The following table holds results for 7 point defects in crystals that contain oxygen, namely their defect formation energy and outward shift of the neighbours. These were computed with SevenNet-0+D3(BJ) in SevenNet.

<table>
<tr><th>crystal</th><th>crystal structure</th><th>defect</th><th>defect formation energy (eV)</th><th>mean outward shift of neighbours (Å)</th></tr>
<tr><td>MgZn4CdO6</td><td>P3m1</td><td>Zn vacancy (site 1 of 4), cell of 35 atoms</td><td>5.47</td><td>0.316</td></tr>
<tr><td>LaGa2BiO6</td><td>R3</td><td>Bi-on-Ga antisite (site 1 of 2), cell of 30 atoms</td><td>3.39</td><td>0.149</td></tr>
<tr><td>AlGaO3</td><td>R3c</td><td>Ga-on-Al antisite, cell of 40 atoms</td><td>3.10</td><td>0.053</td></tr>
<tr><td>BaSn2PbO6</td><td>Amm2</td><td>O vacancy (2-fold site), cell of 29 atoms</td><td>4.07</td><td>-0.061</td></tr>
<tr><td>Al3GaO6</td><td>R3</td><td>O vacancy (site 1 of 2), cell of 39 atoms</td><td>6.19</td><td>-0.062</td></tr>
<tr><td>Mg2Zn5O7</td><td>R3m</td><td>O vacancy (site 6 of 7), cell of 41 atoms</td><td>5.00</td><td>-0.151</td></tr>
<tr><td>Si4SeN4O</td><td>Cm</td><td>N vacancy (site 2 of 2), cell of 29 atoms</td><td>4.13</td><td>-0.183</td></tr>
</table>

Knowing the outward shift of the neighbours of a crystal in this set says little about its defect formation energy.

The defect energies are given for neutral defects, with atoms exchanged with the pure elements.